I calculated the mean nearest-neighbour distance, density and formation energy of 9 crystals of space group P3m1 with PET-OMat-S, using UPET, and put the results in the table below. I didn't compute the mean atomic mass. It is simply worked out from the formula.

```
crystal     mean atomic mass (u)  mean nearest-neighbour distance (Å)  density (g/cm³)  formation energy (eV/atom)
CrW3N4                      82.4                               1.9400             11.9                     −0.2521
MnPb2TeSe2                 125.8                               2.9468              7.4                     −0.4060
ZnGeN2                      41.5                               1.8925              5.8                     −0.0654
Zn3HgS4                     65.6                               2.3810              5.0                     −0.6169
ScGa2N3                     37.7                               1.9921              4.9                     −0.8422
Al4GaInN6                   31.4                               1.9259              4.5                     −0.9924
Si5Ge11                     58.7                               2.4411              4.3                      0.0262
NbSi5C6                     25.4                               1.9183              3.8                     −0.1095
ScAlN2                      25.0                               1.9534              3.3                     −1.4883
```

- I get the highest density for CrW3N4, 11.9 g/cm³, and the lowest density for ScAlN2, 3.3 g/cm³.
- Crystals with a higher mean atomic mass mostly have a higher density as well, though not in every case.
- One case that doesn't fit is Si5Ge11 compared with ScGa2N3. The mean atomic mass of Si5Ge11 is 58.7 u and that of ScGa2N3 is 37.7 u, but the density of Si5Ge11 (4.3 g/cm³) is lower than the 4.9 g/cm³ of ScGa2N3.
- I would explain the lower density of Si5Ge11 by the space its atoms need. The volume per atom is 22.6 Å³, compared with 12.7 Å³ in ScGa2N3, which outweighs the heavier atoms.